Summary of mean nearest-neighbour distance and band gap in crystals of space group R-3m that contain boron

Here we give calculated mean nearest-neighbour distance and band gap for 7 crystals of space group R-3m that contain boron. All values come from r2SCAN runs in VASP.

```
crystal  mean nearest-neighbour distance (Å)  band gap (eV)
GeB4                                  1.8554          0.000
SiB4                                  1.8404          0.000
GaBAs2                                2.4141          0.000
B6Bi                                  1.8228          0.998
B6Sb                                  1.8154          2.268
B6P                                   1.7649          2.682
B6As                                  1.7855          2.879
```

Across the table, band gap and mean nearest-neighbour distance mostly move in opposite directions, a larger band gap usually meaning a smaller mean nearest-neighbour distance. B6As runs against this trend: its band gap is larger than that of B6P (2.879 eV against 2.682 eV), yet its mean nearest-neighbour distance, at 1.7855 Å, is larger than the 1.7649 Å of B6P.